### Crystals of space group P4/mmm that contain sodium, calculated volume per atom and density

Calculations with PBE in VASP were carried out for 19 crystals of space group P4/mmm that contain sodium. The table lists the resulting volume per atom and density. Unlike the other columns, the mean atomic mass came directly from the composition.

```
crystal,mean atomic mass (u),volume per atom (Å³),density (g/cm³)
NaCuH3,18,8.6,3.4
NaW3,144,16.6,14.3
RbNa2,44,56.1,1.3
Na3Zn2N,36,25.9,2.3
RbNa,54,61.8,1.5
NaCuH4,15,8.4,3.0
NaSc3,39,25.9,2.5
Na5RuSO2,31,20.2,2.6
NaMo,59,18.9,5.2
NaRu,62,16.8,6.1
NaYC,41,23.5,2.9
NaInSe,72,32.1,3.7
Na2Sb,56,33.8,2.7
CsNaP2,54,29.0,3.1
Na2Cl3,30,36.1,1.4
Na2B,19,21.6,1.5
Na4TmSb,64,39.3,2.7
NaCdF4,35,19.4,3.0
NaW,103,20.1,8.5
```

Crystals with a higher density generally had a smaller volume per atom. The trend did not hold for NaInSe compared with Na5RuSO2. Although NaInSe had the higher density (3.7 g/cm³ versus 2.6 g/cm³), its volume per atom (32.1 Å³) was larger than that of Na5RuSO2 (20.2 Å³). Although NaInSe had more volume per atom than Na5RuSO2, it was denser. The mean atomic mass explained this: 72 u for NaInSe and 31 u for Na5RuSO2. As density is mean atomic mass over volume per atom, the mass difference was the reason. The upper end of the density range was 14.3 g/cm³, for NaW3. The lower end was 1.3 g/cm³, for RbNa2.